For 8 point defects in crystals that contain oxygen, the outward shift of the neighbours, gap between filled and empty levels and maximum atomic spin moment were calculated with PBEsol using VASP. The values are given below.

| crystal | crystal structure | defect | mean outward shift of neighbours (Å) | gap between filled and empty levels (eV) | max. spin moment of an atom (μB) |
|---|---|---|---|---|---|
| LiMnO2 | Fddd | Li vacancy, cell of 31 atoms | 0.1 | 0.50 | 3.45 |
| AlGa2InO6 | R3 | In vacancy, cell of 39 atoms | 0.1 | 0.02 | 0.40 |
| Ta3NbO10 | P1 | Ta vacancy (site 1 of 3), cell of 27 atoms | −0.3 | 1.14 | 0.38 |
| YInO3 | R32 | Y vacancy, cell of 29 atoms | 0.2 | 0.02 | 0.52 |
| CaSnO3 | R-3 | Ca vacancy, cell of 29 atoms | 0.2 | 0.00 | 0.30 |
| ZrO2 | Ccce | Zr vacancy, +2% biaxial strain in the (110) plane, cell of 23 atoms | 0.2 | 0.08 | 0.51 |
| InCuO2 | P6_3/mmc | Cu vacancy, cell of 31 atoms | 0.1 | 0.00 | 0.13 |
| MgZnO2 | Cm | Zn vacancy, +3% biaxial strain in the (11-20) plane, cell of 31 atoms | 0.4 | 0.00 | 0.25 |

Maximum atomic spin moment and gap between filled and empty levels follow each other loosely: the crystals with a larger maximum atomic spin moment are mostly those with a larger gap between filled and empty levels. An exception is found for the Y vacancy in YInO3 and the Ta vacancy in Ta3NbO10: the Y vacancy in YInO3 has the larger maximum atomic spin moment of the two (0.52 μB against 0.38 μB), yet its gap between filled and empty levels is smaller (0.02 eV against 1.14 eV).